For 9 films with (100) faces, the surface energy and minimum direct gap were calculated with PBE in Quantum ESPRESSO 7.5. The values are given below.

| crystal | crystal structure | film | surface energy (J/m²) | minimum direct gap (eV) |
|---|---|---|---|---|
| GaAlP2(100) | P-4m2 | 13.6 Å | 0.83 | 1.46 |
| InBiO3(100) | Pnma | 12.2 Å | 0.64 | 1.98 |
| HfTiO4(100) | I-4m2 | 3.9 Å | 0.62 | 3.97 |
| MgH2(100) | rutile | 11.3 Å | 0.54 | 3.59 |
| ZrGeO4(100) | Cmmm | 6.6 Å | 0.52 | 1.67 |
| InB2Sb3(100) | Imm2 | 7.9 Å | 0.49 | 0.30 |
| Te5Se(100) | P2 | 11.6 Å | 0.42 | 0.53 |
| ZnSb(100) | Pbca | 9.4 Å | 0.32 | 0.92 |
| AgInTe2(100) | P-42_1m | 11.0 Å | 0.12 | 0.45 |

Of all entries, the surface energy is highest for GaAlP2(100), at 0.83 J/m², and lowest for AgInTe2(100), at 0.12 J/m². Crystals with a higher surface energy mostly have a larger minimum direct gap as well. Against the tendency, the minimum direct gap of GaAlP2(100) is smaller than that of MgH2(100) (1.46 eV against 3.59 eV), although GaAlP2(100) has the higher surface energy (0.83 J/m² against 0.54 J/m²).